Results for films with (100) faces: electron affinity and minimum direct gap

The following table lists 7 films with (100) faces together with their electron affinity and minimum direct gap, values that were obtained from PBEsol+D3 calculations carried out in SIESTA.

| crystal | crystal structure | film | electron affinity (eV) | minimum direct gap (eV) |
|---|---|---|---|---|
| Hg5TeSe4(100) | I-4m2 | 6.6 Å | 4.3 | 0.877 |
| Zn2CdO3(100) | Cmc2_1 | 10.1 Å | 5.2 | 1.051 |
| K2Zn6O7(100) | P4_2/mnm | 10.8 Å | 3.9 | 1.224 |
| HgCdTe2(100) | Pmn2_1 | 4.6 Å | 3.1 | 2.305 |
| BaIF(100) | P4/nmm | 11.5 Å | 0.8 | 4.145 |
| CaCdF4(100) | Pmmn | 3.9 Å | 3.0 | 4.245 |
| MgF2(100) | rutile | 4.7 Å | 2.8 | 6.502 |

Looking across the table, the electron affinity is mostly smaller where the minimum direct gap is larger, even if this does not hold for every pair of crystals. Zn2CdO3(100) runs against this tendency: its minimum direct gap of 1.051 eV is larger than that of Hg5TeSe4(100) (0.877 eV), yet its electron affinity, 5.2 eV, is larger than the 4.3 eV found for Hg5TeSe4(100). Within this set, Zn2CdO3(100) has the largest electron affinity, at 5.2 eV, whereas BaIF(100) has the smallest electron affinity, at 0.8 eV.